Calculated with PET-OMat-S in UPET, the distance to the site's neighbours, change in volume per atom and substitution energy of 8 selenium-doped crystals that contain phosphorus are listed here.

| crystal | crystal structure | defect | mean distance to neighbours (Å) | change in volume (%) | substitution energy (eV) |
|---|---|---|---|---|---|
| Ga3InP4 | R3m | Se-doped, cell of 32 atoms | 2.580 | 1.2 | -0.025 |
| Al7Sb3As2P2 | R3m | Se-doped, cell of 42 atoms | 2.615 | 0.3 | 0.115 |
| Na3BP2 | P2_1/c | Se-doped, cell of 24 atoms | 1.891 | 1.8 | -0.066 |
| ZnGaPS | R3m | Se-doped, cell of 28 atoms | 2.482 | 1.0 | 0.244 |
| NbP | Imm2 | Se-doped, +0.75% biaxial strain in the (100) plane, cell of 36 atoms | 2.599 | 0.3 | 0.502 |
| Na4HgP2 | R-3m | Se-doped, cell of 28 atoms | 2.558 | 0.9 | -1.046 |
| Ga3SbAsP | P3m1 | Se-doped, cell of 24 atoms | 2.599 | -1.0 | -0.747 |
| SrCuP | P6_3/mmc | Se-doped, cell of 24 atoms | 2.596 | 1.7 | -0.431 |

The largest change in volume per atom is that of Se-doped Na3BP2, at 1.8 %, and the smallest is that of Se-doped Ga3SbAsP, at -1.0 %. Distance to the site's neighbours and change in volume per atom tend to move in opposite directions in this table.

Se-doped SrCuP and Se-doped ZnGaPS go against this tendency. The distance to the site's neighbours of Se-doped SrCuP is 2.596 Å and that of Se-doped ZnGaPS is 2.482 Å, but the change in volume per atom of Se-doped SrCuP, 1.7 %, is larger than that of Se-doped ZnGaPS, 1.0 %. With distance to the site's neighbours 2.580 Å for Se-doped Ga3InP4 and 2.599 Å for Se-doped Ga3SbAsP, the two are close, yet their changes in volume per atom differ clearly: 1.2 % against -1.0 %. The defects carry no charge, and their energies assume exchange of atoms with the pure elements.